Table of effective electron mass and band gap for crystals that contain tin

The table below lists the calculated effective electron mass and band gap of 7 crystals that contain tin, obtained with LDA in GPAW. Structural relaxation was not part of these runs: it had been done before with PBEsol. The mean atomic mass is not a calculated result: it follows directly from the formula.

| crystal | electron mass (mₑ) | band gap (eV) | mean atomic mass (u) |
|---|---|---|---|
| HfSnPb2O6 (I4mm) | 0.3 | 2.33 | 81 |
| Cs4GeSnCl12 (R-3m) | 0.6 | 2.15 | 64 |
| HfSiSn2O8 (Immm) | 0.3 | 2.03 | 48 |
| SnO2 (I4_1/amd) | 0.2 | 1.45 | 50 |
| K2SnSe3 (P-1) | 0.3 | 1.44 | 72 |
| ZnSnO3 (R32) | 0.2 | 1.10 | 46 |
| Si4SnC5 (P3m1) | 0.3 | 0.81 | 29 |

Reading down the column, HfSnPb2O6 has the largest band gap, 2.33 eV, and Si4SnC5 the smallest, 0.81 eV. Mean atomic mass and band gap tend to move together here, a higher mean atomic mass mostly coming with a larger band gap. Against the tendency, K2SnSe3 combines a higher mean atomic mass than HfSiSn2O8 (72 u against 48 u) with a band gap that is smaller (1.44 eV against 2.03 eV).